In this section I turn to 13 point defects in crystals that contain barium. Their outward shift of the neighbours and maximum shift of a host atom, as listed below, come from calculations with r2SCAN that I carried out in VASP.

| crystal | crystal structure | defect | mean outward shift of neighbours (Å) | max. shift of a host atom (Å) |
|---|---|---|---|---|
| BaSr2Ti3O9 | P-3m1 | O vacancy (site 1 of 2), cell of 29 atoms | 0.13 | 0.15 |
| BaTiSi3O9 | P-6c2 | Ti-on-Si antisite, cell of 28 atoms | 0.17 | 0.23 |
| BaAl4 | I4/mmm | Al vacancy (5-fold site), cell of 44 atoms | −0.03 | 0.11 |
| Ba2IrO4 | I4/mmm | O vacancy (next to 1 Ir), cell of 34 atoms | 0.20 | 0.23 |
| BaFe2As2 | I4/mmm | Ba vacancy, cell of 24 atoms | −0.03 | 0.17 |
| BaZnAsF | P4/nmm | Ba vacancy, cell of 31 atoms | 0.25 | 0.25 |
| BaCd2P2 | P-3m1 | Cd-on-P antisite, cell of 30 atoms | 0.10 | 0.12 |
| Ba2SrTi3O9 | Amm2 | Ti vacancy (site 2 of 2), cell of 29 atoms | 0.17 | 0.32 |
| Ba2ZnMoO6 | Fm-3m | Zn-on-Mo antisite, cell of 40 atoms | 0.14 | 0.14 |
| BaTiB2O6 | R-3 | B vacancy, cell of 29 atoms | 0.24 | 0.28 |
| BaSrZrGeO6 | F-43m | Sr vacancy, cell of 39 atoms | 0.10 | 0.10 |
| BaI2 | P-62m | Ba vacancy (site 2 of 2), cell of 26 atoms | 0.11 | 0.29 |
| BaPd2 | cubic Laves | Pd vacancy, cell of 23 atoms | 0.04 | 0.06 |

I find that outward shift of the neighbours and maximum shift of a host atom tend to rise together: where the outward shift of the neighbours is larger, the maximum shift of a host atom is usually larger as well. I note an exception in the Ti-on-Si antisite in BaTiSi3O9 and the Ba vacancy in BaI2. Although the Ti-on-Si antisite in BaTiSi3O9 has a larger outward shift of the neighbours (0.17 Å) than the Ba vacancy in BaI2 (0.11 Å), its maximum shift of a host atom of 0.23 Å is smaller than the 0.29 Å found for the Ba vacancy in BaI2.